Here we compare 11 crystals of space group Amm2 by their mean nearest-neighbour distance and formation energy. Every value comes from a SevenNet-l3i5 calculation in SevenNet 0.13.0.

| crystal | mean nearest-neighbour distance (Å) | formation energy (eV/atom) |
|---|---|---|
| Fe7NiB4 | 2.1141 | −0.3399 |
| Ge7Sn | 2.5151 | 0.0119 |
| Mg5Zn3 | 2.9238 | −0.0396 |
| Hf2SnPbO6 | 2.0919 | −2.5455 |
| Cr3Rh5 | 2.6082 | −0.1434 |
| FeCoB2 | 1.9858 | −0.4027 |
| BaTi2PbO6 | 2.0302 | −2.7002 |
| Ba3ZrTi2O9 | 2.1393 | −3.1261 |
| TaSbO5 | 1.9434 | −2.0157 |
| Zn4Se3O | 2.2588 | −0.7312 |
| KB3C5 | 1.6395 | 0.0732 |

No crystal here has a formation energy above that of KB3C5, 0.0732 eV/atom, and none falls below that of Ba3ZrTi2O9, −3.1261 eV/atom. In these crystals, the formation energy does not follow the mean nearest-neighbour distance in any clear way. Fe7NiB4 and Hf2SnPbO6 have nearly the same mean nearest-neighbour distance, 2.1141 Å and 2.0919 Å, but clearly different formation energies, −0.3399 eV/atom and −2.5455 eV/atom.

Some of these crystals exist only on paper, and calculations of this kind do not reveal which of them can be made.